**Computed gap between filled and empty levels and maximum atomic spin moment for a set of point defects in crystals that contain sulfur**

This table shows the gap between filled and empty levels and maximum atomic spin moment of 8 point defects in crystals that contain sulfur. None of the values is measured: all were calculated in VASP 6.6.1 with r2SCAN+D3(BJ). Before these calculations, the structures had been relaxed with another method, r2SCAN.

<table>
<tr><th>crystal</th><th>crystal structure</th><th>defect</th><th>gap between filled and empty levels (eV)</th><th>max. spin moment of an atom (μB)</th></tr>
<tr><td>ZnAl2S4</td><td>I-4</td><td>10% Ge</td><td>0.46</td><td>0.19</td></tr>
<tr><td>GeCS4</td><td>I-4</td><td>Sb-doped, cell of 30 atoms</td><td>0.47</td><td>0.14</td></tr>
<tr><td>Mg3SeS2</td><td>P3m1</td><td>P-doped, cell of 24 atoms</td><td>0.00</td><td>0.32</td></tr>
<tr><td>Li3SbS3</td><td>R-3</td><td>Mg-doped, cell of 28 atoms</td><td>0.10</td><td>0.15</td></tr>
<tr><td>Hg3S2Cl2</td><td>I2_13</td><td>As-doped, cell of 28 atoms</td><td>0.75</td><td>0.31</td></tr>
<tr><td>CdSbS2Br</td><td>C2/m</td><td>25% Se</td><td>0.56</td><td>0.51</td></tr>
<tr><td>Ag3AsS3</td><td>R3c</td><td>25% Si</td><td>0.61</td><td>0.24</td></tr>
<tr><td>MgBe4Se4S</td><td>Imm2</td><td>P-doped, cell of 50 atoms</td><td>0.66</td><td>0.31</td></tr>
</table>

For these crystals the gap between filled and empty levels does not follow the maximum atomic spin moment in any clear way. Among the crystals in the table, As-doped Hg3S2Cl2 has the largest gap between filled and empty levels (0.75 eV), and P-doped Mg3SeS2 has the smallest gap between filled and empty levels (0.00 eV).